Below, the table shows the distance to the site's neighbours, maximum atomic spin moment and density of states near the Fermi level of 14 point defects in crystals that contain vanadium, as we calculate them with PBE+D3(BJ) in VASP.

| crystal | crystal structure | defect | mean distance to neighbours (Å) | max. spin moment of an atom (μB) | DOS within 0.4 eV of the Fermi level (states/eV per atom) |
|---|---|---|---|---|---|
| VBiSe4 | P-6m2 | Pb-doped, cell of 24 atoms | 2.9178 | 0.999 | 0.63 |
| VSeS | P3m1 | 8.33% Br | 2.5349 | 0.794 | 0.52 |
| ScVTe2Se2 | P-6m2 | Bi-doped, cell of 24 atoms | 2.8605 | 0.993 | 0.72 |
| TaVSe4 | P-6m2 | 25% Sb, −0.8% biaxial strain in the (0001) plane | 2.8338 | 1.007 | 0.73 |
| VWSe2S2 | P3m1 | Bi-doped, cell of 24 atoms | 2.7046 | 0.700 | 0.50 |
| V2TeSeS2 | P3m1 | 25% Sc | 2.7741 | 0.888 | 0.55 |
| V2SeS3 | P3m1 | Te-doped, cell of 24 atoms | 2.6723 | 0.777 | 0.51 |
| VW2MoS8 | P3m1 | 3.12% Sb | 2.7667 | 0.697 | 0.25 |
| VBiC2 | P3m1 | 25% Zr | 2.2215 | 0.014 | 0.40 |
| VW3S8 | P-6m2 | 11.1% Bi | 2.6870 | 0.719 | 0.24 |
| TiVS4 | P-3m1 | Al-doped, −2.4% biaxial strain in the (0001) plane, cell of 24 atoms | 2.3464 | 0.176 | 0.39 |
| VSbS4 | P-6m2 | Ti-doped, cell of 24 atoms | 2.4585 | 0.978 | 0.49 |
| VMoSe2S2 | P3m1 | W-doped, cell of 24 atoms | 2.4654 | 0.752 | 0.29 |
| VMoS4 | P-3m1 | 16.7% Al | 2.4210 | 0.714 | 0.31 |

As a rule, the table shows a larger maximum atomic spin moment for crystals whose density of states near the Fermi level is higher. Compared with VW3S8 with 11.1% Bi, VBiC2 with 25% Zr goes against the trend. It has a higher density of states near the Fermi level, 0.40 states/eV per atom instead of 0.24 states/eV per atom, and still its maximum atomic spin moment of 0.014 μB is smaller than the 0.719 μB of VW3S8 with 11.1% Bi. TaVSe4 with 25% Sb has the largest maximum atomic spin moment in the table (1.007 μB), and VBiC2 with 25% Zr has the smallest maximum atomic spin moment (0.014 μB). The mean maximum atomic spin moment is 0.864 μB for the 8 crystals that contain selenium, compared with 0.550 μB for the rest of the table.